### Crystals that contain carbon compared by Debye temperature, minimum optical phonon frequency and elastic constant C13

The table below lists the Debye temperature, minimum optical phonon frequency and elastic constant C13 of 7 crystals that contain carbon, as calculated with PET-MAD-S 1.6 in UPET 0.3.1.

```
crystal            elastic Debye temperature (K)  min. optical phonon at Γ (cm⁻¹)  C13 (GPa)
SiSnC (P3m1)                              457.17                             77.8       50.4
TiSi4C5 (R3m)                             944.98                            121.8       63.0
Zr6CN3 (R3)                               554.76                            159.5      100.1
TiWPC (R3m)                               500.10                            192.7      143.6
HfTa2SiC4 (P3m1)                          423.25                             74.3      149.2
TaAlCN (P3m1)                             487.78                            175.2      153.3
Hf3Mo3C2N4 (P3m1)                         560.95                             64.5      193.1
```

Within this table, the elastic constant C13 and the minimum optical phonon frequency show no clear relation to each other.